The table below lists the distance to the site's neighbours, maximum gap near the Fermi level and substitution energy of 6 point defects in crystals that contain lanthanum, calculated with r2SCAN in VASP.

```json
[
  {"crystal": "KLaHf2O6", "crystal structure": "I-42m", "defect": "Na-doped, cell of 40 atoms", "mean distance to neighbours (Å)": 3.1280, "max. gap near the Fermi level (eV)": 4.59, "substitution energy (eV)": 0.2},
  {"crystal": "KLaTi2O6", "crystal structure": "P4/mmm", "defect": "Ba-doped, cell of 40 atoms", "mean distance to neighbours (Å)": 2.8336, "max. gap near the Fermi level (eV)": 2.44, "substitution energy (eV)": 4.2},
  {"crystal": "RbLaS2", "crystal structure": "R-3m", "defect": "Y-doped, cell of 28 atoms", "mean distance to neighbours (Å)": 2.8034, "max. gap near the Fermi level (eV)": 2.96, "substitution energy (eV)": 0.2},
  {"crystal": "LaNbO4", "crystal structure": "C2/c", "defect": "Y-doped, cell of 24 atoms", "mean distance to neighbours (Å)": 2.3976, "max. gap near the Fermi level (eV)": 4.19, "substitution energy (eV)": 0.0},
  {"crystal": "La2O3", "crystal structure": "Ia-3", "defect": "Sc-doped, cell of 40 atoms", "mean distance to neighbours (Å)": 2.2122, "max. gap near the Fermi level (eV)": 3.72, "substitution energy (eV)": 0.5},
  {"crystal": "NaLaZr2O6", "crystal structure": "Imm2", "defect": "N-doped, cell of 30 atoms", "mean distance to neighbours (Å)": 2.1556, "max. gap near the Fermi level (eV)": 1.92, "substitution energy (eV)": 5.4}
]
```

At 4.59 eV, Na-doped KLaHf2O6 has the largest maximum gap near the Fermi level in the table, and N-doped NaLaZr2O6, at 1.92 eV, has the smallest. As a rule, though with some exceptions, the maximum gap near the Fermi level is smaller for crystals whose substitution energy is higher. Against this tendency, the maximum gap near the Fermi level of Na-doped KLaHf2O6 is larger than that of Y-doped LaNbO4, 4.59 eV as opposed to 4.19 eV, even though Na-doped KLaHf2O6 has the higher substitution energy of the two (0.2 eV as opposed to 0.0 eV).

All defects considered are neutral. Their energies are given for atoms exchanged with the pure elements.